We calculated minimum direct gap, density, formation energy and effective electron mass for 12 crystals that contain fluorine. The method was PBE, and the program was VASP.

```
crystal	minimum direct gap (eV)	density (g/cm³)	formation energy (eV/atom)	electron mass (mₑ)
SrMgF4 (P4/mmm)	5.791	3.8	-3.554	0.5
LiMgAlF6 (P-31c)	7.570	3.1	-3.424	0.6
CaCdF4 (Pmmn)	4.165	4.5	-3.055	0.6
CaBPF10 (P-62m)	7.209	2.8	-2.996	0.8
BaCdF4 (P4/mmm)	3.957	5.4	-2.981	0.5
NaLi4F5 (R-3m)	7.470	2.6	-2.888	1.0
ScAgF4 (R-3m)	2.574	4.6	-2.884	0.7
ScCuF4 (R-3m)	0.760	4.2	-2.776	0.6
CsRbF2 (P4/mmm)	5.172	4.0	-2.643	0.5
BaPtF6 (R-3)	2.576	5.1	-2.395	2.6
Rb2NiF6 (Fm-3m)	1.735	3.6	-2.222	3.7
PbBIF4 (F-43m)	2.841	5.6	-2.197	1.2
```

Of all entries, LiMgAlF6 has the largest minimum direct gap (7.570 eV). ScCuF4 has the smallest (0.760 eV). The minimum direct gap and the formation energy tend to move in opposite directions. PbBIF4 and ScCuF4 go against the tendency. The minimum direct gap is larger for PbBIF4, at 2.841 eV against 0.760 eV. Its formation energy is still higher, at -2.197 eV/atom against -2.776 eV/atom. Some of these crystals exist only on paper. Calculations like these cannot show which of them can be made.